# Computed density, mean nearest-neighbour distance and minimum optical phonon frequency for a set of crystals of space group R32

The table lists 9 crystals of space group R32 with their density, mean nearest-neighbour distance and minimum optical phonon frequency, calculated with HSE06 in the unnamed plane-wave code.

```json
[
  {"crystal": "Au5Sn", "density (g/cm³)": 16.62, "mean nearest-neighbour distance (Å)": 2.934, "min. optical phonon at Γ (cm⁻¹)": 38.71},
  {"crystal": "Ag5Sn", "density (g/cm³)": 9.80, "mean nearest-neighbour distance (Å)": 2.954, "min. optical phonon at Γ (cm⁻¹)": 65.04},
  {"crystal": "Pd5Sn", "density (g/cm³)": 11.53, "mean nearest-neighbour distance (Å)": 2.792, "min. optical phonon at Γ (cm⁻¹)": 65.87},
  {"crystal": "Ni5Sn", "density (g/cm³)": 9.62, "mean nearest-neighbour distance (Å)": 2.518, "min. optical phonon at Γ (cm⁻¹)": 97.02},
  {"crystal": "Pd3Se2", "density (g/cm³)": 8.44, "mean nearest-neighbour distance (Å)": 2.529, "min. optical phonon at Γ (cm⁻¹)": 114.39},
  {"crystal": "Al2W3Mo3", "density (g/cm³)": 12.30, "mean nearest-neighbour distance (Å)": 2.542, "min. optical phonon at Γ (cm⁻¹)": 133.51},
  {"crystal": "TaMo2N3", "density (g/cm³)": 11.32, "mean nearest-neighbour distance (Å)": 2.175, "min. optical phonon at Γ (cm⁻¹)": 167.11},
  {"crystal": "Al5Mo", "density (g/cm³)": 4.21, "mean nearest-neighbour distance (Å)": 2.706, "min. optical phonon at Γ (cm⁻¹)": 172.39},
  {"crystal": "Ta2VN3", "density (g/cm³)": 12.63, "mean nearest-neighbour distance (Å)": 2.156, "min. optical phonon at Γ (cm⁻¹)": 235.96}
]
```

The minimum optical phonon frequency of Ta2VN3, 235.96 cm⁻¹, is the highest minimum optical phonon frequency in the table. At the other end stands Au5Sn with 38.71 cm⁻¹. Where the minimum optical phonon frequency is higher, the mean nearest-neighbour distance is mostly smaller. Against the tendency, the mean nearest-neighbour distance of Al5Mo is larger than that of Ni5Sn (2.706 Å against 2.518 Å), although Al5Mo has the higher minimum optical phonon frequency (172.39 cm⁻¹ against 97.02 cm⁻¹).